We calculate the minimum direct gap and surface energy of 12 films with (11-20) faces that contain oxygen with PBEsol, using the unnamed plane-wave code, and collect the values in the table below.

```
crystal	crystal structure	film	minimum direct gap (eV)	surface energy (J/m²)
Sc2O3(11-20)	P-3m1	10.1 Å	3.1	1.62
MgO(11-20)	P6_3/mmc	10.5 Å	3.1	1.24
CaSnO3(11-20)	R-3	8.3 Å	2.2	1.22
LaLuY2O6(11-20)	P3m1	3.7 Å	3.0	1.13
MgZn3O4(11-20)	R3m	8.1 Å	1.6	1.13
Sr2ScBiO6(11-20)	R-3	8.7 Å	1.2	1.12
InBiO3(11-20)	R3c	8.8 Å	2.1	0.99
LiNbO3(11-20)	R3c	5.1 Å	3.6	0.94
TiO2(11-20)	P6_222	6.7 Å	2.8	0.55
TiAlBi2O6(11-20)	R-3	11.1 Å	1.1	0.53
RbSrCO3F(11-20)	P-6m2	5.3 Å	3.6	0.44
RbBrO3(11-20)	R3m	12.3 Å	4.0	0.17
```

In this table, the surface energy does not follow the minimum direct gap in any clear way. The mean minimum direct gap is 1.5 eV among the 3 crystals that contain bismuth and 3.0 eV among the others. The minimum direct gap ranges from 1.1 eV for TiAlBi2O6(11-20) to 4.0 eV for RbBrO3(11-20).